Calculations with PBEsol+D3 in GPAW gave the mean nearest-neighbour distance and effective electron mass of 16 crystals that contain oxygen, which are collected in this table. The mean atomic mass was taken from the formula and was not calculated.

```
crystal             mean atomic mass (u)  mean nearest-neighbour distance (Å)  electron mass (mₑ)
CdGeO3 (R-3c)                         47                               1.9686                 0.2
AlIn3O6 (R3)                          47                               1.9911                 0.2
SrCaSn2O6 (P4/mmm)                    46                               2.1763                 0.2
CaSn2PbO6 (P4/mmm)                    58                               2.1780                 0.3
CaCdSn2O6 (R3)                        49                               2.0876                 0.3
SnO2 (CdI2 type)                      50                               2.0920                 0.3
AlInO3 (R3c)                          38                               1.9320                 0.3
MgO (rock salt)                       20                               2.0955                 0.3
Al3InO6 (R3)                          29                               1.8972                 0.4
TeO3 (R-3c)                           44                               1.9202                 0.5
TeSO6 (R-3)                           32                               1.7003                 0.5
SO3 (R-3c)                            20                               1.6774                 0.6
CaSO4 (F-43m)                         23                               1.5984                 0.7
Au2O3 (Fdd2)                          88                               1.9993                 0.9
LiSe2ClO2 (Imm2)                      39                               1.8364                 1.2
LiS2ClO2 (Imm2)                       23                               1.7551                 1.6
```

Crystals with a larger effective electron mass mostly had a smaller mean nearest-neighbour distance. The tendency did not hold for Au2O3 and Al3InO6. Au2O3 had an effective electron mass of 0.9 mₑ and a mean nearest-neighbour distance of 1.9993 Å, while Al3InO6 had 0.4 mₑ and 1.8972 Å, so the larger effective electron mass came with the larger mean nearest-neighbour distance. The calculated mean nearest-neighbour distance was largest for CaSn2PbO6 (2.1780 Å) and smallest for CaSO4 (1.5984 Å).